Listed: Poisson's ratio, longitudinal speed of sound, volume per atom and transverse speed of sound of 7 crystals that contain antimony. All values were calculated with r2SCAN+SOC in the unnamed plane-wave code.

```
crystal	structure	Poisson's ratio	longitudinal speed of sound (km/s)	volume per atom (Å³)	transverse speed of sound (km/s)
AlIn2Sb3	P-3m1	0.36	3.54	26.648	1.66
Ga3In2Sb5	C2	0.25	3.93	31.261	2.26
GaInSbAs	R3m	0.26	4.18	28.672	2.38
Ga7Sb3As4	R3	0.23	4.66	25.191	2.75
TaRuSb	half-Heusler	0.32	5.06	19.413	2.60
VRuSb	half-Heusler	0.36	5.43	18.066	2.53
NbRuSb	half-Heusler	0.32	5.58	19.495	2.85
```

Volume per atom: maximum for Ga3In2Sb5 (31.261 Å³), minimum for VRuSb (18.066 Å³). A higher longitudinal speed of sound tends to go with a smaller volume per atom, though not in every case. Ga3In2Sb5 and AlIn2Sb3 run against this. Ga3In2Sb5 has the higher longitudinal speed of sound (3.93 km/s against 3.54 km/s), but its volume per atom, 31.261 Å³, is larger than the 26.648 Å³ of AlIn2Sb3. The 3 crystals that contain ruthenium have a mean volume per atom of 18.991 Å³, the others one of 27.943 Å³. VRuSb 18.066 Å³, NbRuSb 19.495 Å³, TaRuSb 19.413 Å³: one element moves down its group, and the volume per atom goes up at some steps and down at others.